# Table of shear moduli for crystals that contain mercury

The following 15 crystals that contain mercury were calculated with MACE-MPA-0 in MACE, and the table gives their shear moduli. The column of mean atomic mass is included for reference and is determined by composition alone.

| crystal | structure | mean atomic mass (u) | shear modulus (GPa) |
|---|---|---|---|
| MgHg3Se4 | Pm | 117.74 | 13.2 |
| Zn3HgSe2S2 | Cm | 77.35 | 22.2 |
| MgZnCd2Hg2Te6 | C2 | 123.44 | 13.8 |
| Al4NiHg | R-3m | 61.20 | 37.1 |
| ZnHgS2 | P-6m2 | 82.52 | 15.3 |
| MgZn2HgTe4 | P-4m2 | 108.26 | 15.7 |
| Zn3HgSe2S2 | P3m1 | 77.35 | 24.1 |
| MgHgO2 | P-4m2 | 64.22 | 25.3 |
| Mn2HgS3 | P3m1 | 67.77 | 11.3 |
| Hg4Te2SeS | P2/m | 146.07 | 13.3 |
| LiHg | CsCl type | 103.77 | 18.0 |
| ZnCdHg2S4 | Cm | 88.40 | 17.6 |
| Zn4Hg4TeSe3S4 | P3m1 | 97.29 | 18.0 |
| Be3HgTe2S2 | R3m | 68.37 | 25.7 |
| BaSr2Ca3Hg4 | Pm | 123.52 | 10.8 |

Crystals with a higher mean atomic mass tend to have a lower shear modulus, though not in every case. LiHg and Mn2HgS3 do not follow this tendency. LiHg has the higher mean atomic mass (103.77 u against 67.77 u), but its shear modulus (18.0 GPa) is higher than that of Mn2HgS3 (11.3 GPa). Mn2HgS3 (mean atomic mass 67.77 u) and Be3HgTe2S2 (mean atomic mass 68.37 u) are nearly matched in mean atomic mass. Their shear moduli, 11.3 GPa and 25.7 GPa, are not.